## Computed maximum shift of a host atom, gap between filled and empty levels, defect formation energy and outward shift of the neighbours across point defects in crystals that contain calcium

For 17 point defects in crystals that contain calcium, the maximum shift of a host atom, gap between filled and empty levels, defect formation energy and outward shift of the neighbours were calculated with r2SCAN using the unnamed code, and the results are given below.

```
crystal      crystal structure                                                               defect  max. shift of a host atom (Å)  gap between filled and empty levels (eV)  defect formation energy (eV)  mean outward shift of neighbours (Å)
Ca3Ag3SbAs2              P-62m                                         Ca vacancy, cell of 26 atoms                          0.301                                     0.000                         3.486                                -0.049
CaSO4                     Cmcm                                         Ca vacancy, cell of 47 atoms                          0.155                                     0.000                        12.174                                 0.083
Ca3Zn2Cu2P4              P-3m1           Zn-on-Ca antisite (next to 6 Cu and 6 P), cell of 33 atoms                          0.142                                     0.000                         3.542                                -0.046
CsCaH3                    R-3m  Ca vacancy, −1% biaxial strain in the (111) plane, cell of 44 atoms                          0.151                                     0.000                         7.702                                 0.094
CaTiO3        cubic perovskite                                         Ca vacancy, cell of 39 atoms                          0.118                                     0.000                         8.908                                 0.118
CaC2                    I4/mmm                                         Ca vacancy, cell of 47 atoms                          0.125                                     0.000                         8.957                                 0.053
BaCaAu2Sb2               P-3m1                                         Ca vacancy, cell of 23 atoms                          0.115                                     0.000                         3.482                                -0.025
CaCl2O4                      –                                  Ca vacancy, sheet, cell of 27 atoms                          0.460                                     0.000                         8.918                                 0.424
SrCa2F6                 I4/mmm                                         Sr vacancy, cell of 35 atoms                          0.108                                     0.029                        14.955                                 0.091
CaLa2S4                  I-42d                                          S vacancy, cell of 27 atoms                          0.165                                     0.271                         4.594                                -0.013
CaGa2O4                 spinel                                         Ca vacancy, cell of 27 atoms                          0.111                                     0.460                         9.128                                 0.043
Ca3GeO                    Imma                                          O vacancy, cell of 29 atoms                          0.090                                     0.519                         7.301                                 0.055
Ca2PtO4                   Pbam                                  Pt-on-Ca antisite, cell of 28 atoms                          0.313                                     1.049                         6.686                                 0.002
CaHf2PbO6                 Imm2                            O vacancy (site 1 of 3), cell of 39 atoms                          0.351                                     1.416                         6.389                                 0.117
Ba3CaCl4F4                I4mm                           Ba vacancy (site 1 of 2), cell of 23 atoms                          1.921                                     2.562                        10.212                                 0.368
CaGe2O5                    P-1                            O vacancy (site 5 of 5), cell of 31 atoms                          0.329                                     2.990                         4.106                                -0.105
Ca2GeO4                 P2_1/c                    Ge-on-Ca antisite (site 2 of 2), cell of 28 atoms                          0.461                                     3.713                         5.399                                 0.072
```

Most crystals with a higher defect formation energy also show a larger outward shift of the neighbours, although the pattern is not strict. Compare the Ca vacancy in CaGa2O4 and the O vacancy in CaHf2PbO6: the defect formation energy is 9.128 eV for the Ca vacancy in CaGa2O4 and 6.389 eV for the O vacancy in CaHf2PbO6, yet the outward shift of the neighbours of the Ca vacancy in CaGa2O4, 0.043 Å, is smaller than that of the O vacancy in CaHf2PbO6, 0.117 Å.

The tendency also fails for the Sr vacancy in SrCa2F6 relative to the Ca vacancy in CaCl2O4: despite a higher defect formation energy (14.955 eV against 8.918 eV), the Sr vacancy in SrCa2F6 shows a smaller outward shift of the neighbours, namely 0.091 Å against 0.424 Å. The outward shift of the neighbours ranges from -0.105 Å for the O vacancy in CaGe2O5 to 0.424 Å for the Ca vacancy in CaCl2O4. The Ca vacancy in CaC2 and the Ca vacancy in CaCl2O4 have nearly the same defect formation energy, 8.957 eV and 8.918 eV, but clearly different outward shift of the neighbours: 0.053 Å against 0.424 Å.

The defects are neutral, and their energies refer to atoms exchanged with the pure elements.